## Minimum direct gaps for a set of crystals that contain zinc

Below you will find 10 crystals that contain zinc, together with their minimum direct gaps. These numbers were calculated using VASP and HSE06. Before these calculations, the crystal structures were relaxed with a different method, PBEsol. The mean atomic mass is fixed by the formula alone, so it does not depend on the calculations.

| crystal | mean atomic mass (u) | minimum direct gap (eV) |
|---|---|---|
| Mg3ZnSi2O8 (R-3m) | 23.03 | 5.6 |
| HfZnO3 (R3c) | 58.37 | 5.4 |
| Mg3ZnO4 (R-3m) | 25.29 | 5.2 |
| ZnSnO3 (R3c) | 46.42 | 3.0 |
| Zn3CdS4 (P3m1) | 54.60 | 2.8 |
| Ti4Zn3SnO12 (Im-3) | 34.92 | 2.3 |
| MgZnTeSe (Pmm2) | 74.06 | 2.2 |
| MgZnSeS (R3m) | 50.18 | 2.0 |
| BaZnAsF (P4/nmm) | 74.16 | 1.1 |
| CsZn4AsN2 (P4/mmm) | 62.17 | 0.3 |

As a rule, crystals with a higher mean atomic mass have a smaller minimum direct gap, though there are exceptions. Compare HfZnO3 with Ti4Zn3SnO12. Although HfZnO3 has the higher mean atomic mass of the two (58.37 u and 34.92 u), its minimum direct gap of 5.4 eV is larger than the 2.3 eV of Ti4Zn3SnO12. Calculations of this kind do not tell us whether all of these crystals can actually be made, and some exist only on paper.